Listed here are 7 films that contain gallium together with their electron affinity and minimum direct gap, each obtained from a PBEsol calculation in GPAW 26.7.0 with local orbitals.

| crystal | crystal structure | film | electron affinity (eV) | minimum direct gap (eV) |
|---|---|---|---|---|
| Ga3InSbAs3(010) | Cm | 6.2 Å | 4.68 | 0.460 |
| AlGa3Sb4(11-20) | P3m1 | 6.5 Å | 4.39 | 0.486 |
| GaCuS2(11-20) | P3m1 | 5.6 Å | 4.35 | 0.776 |
| AlGa2SbAs2(010) | Imm2 | 10.3 Å | 4.17 | 0.892 |
| Ga2CS(11-20) | R3m | 7.0 Å | 4.10 | 1.195 |
| AlGaBSb3(11-20) | P3m1 | 4.1 Å | 3.68 | 1.312 |
| GaSb(110) | zinc blende | 4.3 Å | 3.69 | 1.377 |

The minimum direct gap ranges from 0.460 eV for Ga3InSbAs3(010) to 1.377 eV for GaSb(110). Where the electron affinity is larger, the minimum direct gap is mostly smaller. Not every pair follows the pattern. For GaSb(110) and AlGaBSb3(11-20), the electron affinities are 3.69 eV and 3.68 eV, so GaSb(110) has the larger electron affinity, yet the minimum direct gaps are 1.377 eV and 1.312 eV, and the minimum direct gap of GaSb(110) is the larger one.